### Properties of elemental crystals: volume per atom and bulk modulus

Using LAMMPS 22 Jul 2025, the volume per atom and bulk modulus of 7 elemental crystals were calculated with ADP. The results are tabulated below.

| crystal | structure | volume per atom (Å³) | bulk modulus (GPa) |
|---|---|---|---|
| Zr | fcc | 23.39 | 124.8 |
| Zr | hcp | 23.15 | 99.0 |
| Nb | Fd-3m | 18.67 | 163.5 |
| Nb | bcc | 17.72 | 153.2 |
| Cu | fcc | 11.81 | 139.7 |
| Ni | hcp | 10.95 | 158.3 |
| Ni | fcc | 10.90 | 181.2 |

Where the bulk modulus is higher, the volume per atom is usually smaller. An exception is seen for Nb (Fd-3m) and Cu: Nb (Fd-3m) has the higher bulk modulus of the two (163.5 GPa against 139.7 GPa), yet its volume per atom is larger (18.67 Å³ against 11.81 Å³). The bulk modulus is highest for Ni (fcc) and lowest for Zr (hcp), with values of 181.2 GPa and 99.0 GPa respectively.